For 6 point defects in crystals that contain niobium, the defect formation energy, density of states near the Fermi level and maximum shift of a host atom were calculated in VASP 6.6.1 with r2SCAN+D3(BJ). The results are tabulated here.

```
crystal,crystal structure,defect,defect formation energy (eV),DOS within 0.4 eV of the Fermi level (states/eV per atom),max. shift of a host atom (Å)
NbMo3Se4S4,Pm,"S vacancy (site 1 of 4), cell of 23 atoms",3.07,0.158,0.11
NbW3SeS7,P3m1,"S vacancy (site 3 of 7), cell of 35 atoms",3.72,0.210,0.06
HfNbS4,P-3m1,"Hf vacancy, cell of 23 atoms",9.61,0.652,0.04
NbMo3S8,Pmm2,"S vacancy (site 2 of 4), cell of 23 atoms",3.51,0.307,0.05
NbW3Se8,Pmm2,"Se vacancy (site 2 of 4), cell of 23 atoms",2.98,0.180,0.26
TaNbPdS6,Cm,"S vacancy (site 1 of 6), cell of 26 atoms",2.81,0.252,0.29
```

The Hf vacancy in HfNbS4 has the highest defect formation energy in the table (9.61 eV), and the S vacancy in TaNbPdS6 has the lowest defect formation energy (2.81 eV). A larger maximum shift of a host atom mostly goes with a lower defect formation energy in this table. The S vacancy in NbW3SeS7 has a larger maximum shift of a host atom than the S vacancy in NbMo3S8 (0.06 Å against 0.05 Å). Its defect formation energy is nevertheless higher: 3.72 eV against 3.51 eV.

All defects are taken as neutral, with energies for atoms exchanged with the pure elements.